Band gaps for a set of crystals that contain oxygen

Below are 8 crystals that contain oxygen with their band gaps. The values come from calculations with PBE+rVV10L, run in VASP 6.6.1. All structures had been relaxed with PBEsol first. That is a different method from the one used here. The mean atomic mass is not a calculated result. It follows from the formula.

| crystal | band gap (eV) | mean atomic mass (u) |
|---|---|---|
| ZrHfPb2O6 (Amm2) | 2.627 | 78 |
| HfO2 (P4_2/nmc) | 4.530 | 70 |
| SrRuO3 (Pnma) | 0.000 | 47 |
| WMoO5 (Amm2) | 0.000 | 51 |
| TiCoO3 (R-3) | 0.000 | 31 |
| GeO2 (Pbcn) | 1.916 | 35 |
| Sr2ZrRuO6 (P4/mmm) | 0.000 | 46 |
| ZrHfO4 (I4_1/a) | 4.330 | 56 |

The mean atomic mass and the band gap tend to rise together. A higher mean atomic mass mostly goes with a larger band gap. One exception is WMoO5. It has a higher mean atomic mass than GeO2 (51 u against 35 u), but a smaller band gap (0.000 eV against 1.916 eV). Mean band gap of the 3 crystals that contain hafnium: 3.829 eV. Mean band gap of the others: 0.383 eV.